# Results for point defects in crystals that contain nitrogen: maximum atomic spin moment and distance to the site's neighbours

Calculations with PBE in VASP give the maximum atomic spin moment and distance to the site's neighbours of 7 point defects in crystals that contain nitrogen, collected in the table.

```
crystal,crystal structure,defect,max. spin moment of an atom (μB),mean distance to neighbours (Å)
Ge5SnN8,R-3m,20% Ga,0.13,1.97
Si2GeN4,Pm,6.25% C,0.36,1.83
Ge3N4,Fd-3m,12.5% C,0.25,2.01
AlGaIn2N4,I-4,"Cd-doped, cell of 32 atoms",0.13,2.22
Al5GaN6,R3,"Pb-doped, cell of 48 atoms",0.16,2.27
YScGa4N6,Cm,8.33% C,0.30,2.20
Mg2Mn2N,Cmmm,"Cd-doped, cell of 30 atoms",3.74,2.99
```

The data give no clear link between the distance to the site's neighbours and the maximum atomic spin moment.